The table lists the volume per atom and density of 6 crystals of space group I4/m that contain germanium, as calculated with PBE in VASP. The mean atomic mass follows from the composition and is therefore not a calculated result.

| crystal | volume per atom (Å³) | mean atomic mass (u) | density (g/cm³) |
|---|---|---|---|
| Si4Ge | 16.0 | 36.99 | 3.8 |
| TaGe4 | 17.2 | 94.29 | 9.1 |
| Ta4Ge | 17.9 | 159.29 | 14.8 |
| Tb2GeO | 20.7 | 101.62 | 8.1 |
| Ge4Sn | 21.3 | 81.85 | 6.4 |
| GeSn4 | 26.2 | 109.49 | 6.9 |

Values of density extend from 3.8 g/cm³, calculated for Si4Ge, up to 14.8 g/cm³, calculated for Ta4Ge. A higher density is in general accompanied by a higher mean atomic mass. An exception is formed by TaGe4 and GeSn4: TaGe4 has the higher density (9.1 g/cm³ against 6.9 g/cm³), yet its mean atomic mass is lower (94.29 u against 109.49 u). The lower density of GeSn4 relative to TaGe4 is due to the larger volume per atom of GeSn4, 26.2 Å³ as opposed to 17.2 Å³, which more than offsets its heavier atoms.